# Table of bulk modulus, mean nearest-neighbour distance and shear modulus for crystals that contain lead

Calculated values of bulk modulus, mean nearest-neighbour distance and shear modulus for 8 crystals that contain lead follow. All runs used PBEsol in VASP.

\begin{tabular}{lrrrr}
\hline
crystal & structure & bulk modulus (GPa) & mean nearest-neighbour distance (Å) & shear modulus (GPa) \\
\hline
Mg4SiPbO8 & F-43m & 148.3 & 1.8954 & 67.7 \\
BaZr2PbO6 & P4/mmm & 166.3 & 2.2499 & 87.5 \\
BaPbTe2 & P4/mmm & 36.8 & 3.3561 & 18.0 \\
MgPb3 & Cu3Au type & 46.0 & 3.4059 & 12.2 \\
Pb3SeS2 & Immm & 57.8 & 2.9555 & 31.6 \\
Si2PbN4 & P2\_1/m & 169.7 & 1.7832 & 47.5 \\
Pb2SeS & C2/m & 56.7 & 2.9812 & 31.2 \\
Au2Pb & cubic Laves & 105.5 & 2.9728 & 23.0 \\
\hline
\end{tabular}

Bulk modulus and mean nearest-neighbour distance mostly move in opposite directions here. Compare BaZr2PbO6 and Mg4SiPbO8: the bulk modulus is 166.3 GPa against 148.3 GPa, the mean nearest-neighbour distance 2.2499 Å against 1.8954 Å, so BaZr2PbO6 combines a higher bulk modulus with a mean nearest-neighbour distance that is larger. MgPb3 has the largest mean nearest-neighbour distance in the table (3.4059 Å), and Si2PbN4 has the smallest (1.7832 Å).